The table below lists the transverse speed of sound, longitudinal speed of sound, shear modulus and density of states near the Fermi level of 8 elemental crystals, calculated with rev-vdW-DF2 in VASP 6.6.1.

| crystal | transverse speed of sound (km/s) | longitudinal speed of sound (km/s) | shear modulus (GPa) | DOS within 0.2 eV of the Fermi level (states/eV per atom) |
|---|---|---|---|---|
| Be (hcp) | 9.0 | 13.1 | 152.66 | 0.067 |
| Sn (diamond) | 1.9 | 3.5 | 20.31 | 0.086 |
| Ag (fcc) | 1.7 | 3.7 | 31.00 | 0.268 |
| Au (fcc) | 1.1 | 3.1 | 20.98 | 0.288 |
| Cu (fcc) | 2.4 | 4.9 | 52.16 | 0.296 |
| W (bcc) | 2.8 | 5.2 | 151.07 | 0.463 |
| Fe (bcc) | 3.4 | 6.3 | 94.44 | 0.976 |
| Ru (fcc) | 3.9 | 6.8 | 187.83 | 1.080 |

The shear modulus ranges from 20.31 GPa for Sn to 187.83 GPa for Ru. The longitudinal speed of sound tends to be higher where the shear modulus is higher, although the trend is not strict. An exception is Au: its shear modulus (20.98 GPa) is higher than that of Sn (20.31 GPa), yet its longitudinal speed of sound (3.1 km/s) is lower than that of Sn (3.5 km/s). The shear modulus of Be (152.66 GPa) is close to that of W (151.07 GPa), whereas the longitudinal speed of sound is clearly different, 13.1 km/s against 5.2 km/s.